Below are calculated values for 14 point defects in crystals that contain nitrogen. The table gives the distance to the site's neighbours and substitution energy, computed with PET-OMat-S in UPET 0.3.1.

```
crystal     crystal structure                                                                 defect  mean distance to neighbours (Å)  substitution energy (eV)
AlBN2                       –                                      Si-doped, sheet, cell of 32 atoms                           1.6893                       0.6
Si5GeN8                    Pm                                             Ga-doped, cell of 28 atoms                           1.8956                       2.9
BC2N                     Pmm2                                             Se-doped, cell of 32 atoms                           1.9053                      11.8
Zn2PN3                 Cmc2_1                                             Sn-doped, cell of 36 atoms                           2.0278                       3.9
GaN                    Cmc2_1  Mg-doped, −1.2% biaxial strain in the (11-20) plane, cell of 32 atoms                           2.0353                       0.4
Ti2N                 I4_1/amd                                              C-doped, cell of 30 atoms                           2.0919                       2.0
Hf3TiN2                    Cc                                             Nb-doped, cell of 36 atoms                           2.2127                       0.4
Ga2InN3                    Cm                                             Pb-doped, cell of 24 atoms                           2.2318                       2.1
ZrHfTiN3                 P3m1                                             Nb-doped, cell of 24 atoms                           2.2501                       1.4
MgGePb2N4                 I-4                                             Ag-doped, cell of 32 atoms                           2.2623                       3.4
Zr2HfCN2                 P3m1                                              V-doped, cell of 24 atoms                           2.2678                       2.1
Al3GaIn2N6               P3m1                                             Hg-doped, cell of 36 atoms                           2.2888                       5.6
Zr3Hf3C2N2                 Pm                                              S-doped, cell of 30 atoms                           2.4657                       1.4
K2PH4N                     Pm                                             Ca-doped, cell of 32 atoms                           3.0734                      -0.8
```

At the top of the range in substitution energy is Se-doped BC2N, with 11.8 eV. At the bottom is Ca-doped K2PH4N, with -0.8 eV. No clear link between the distance to the site's neighbours and the substitution energy appears in these results. The 3 crystals that contain carbon have a mean substitution energy of 5.1 eV. The others have a mean of 2.0 eV.

We consider neutral defects only. Their energies assume that atoms are exchanged with the pure elements.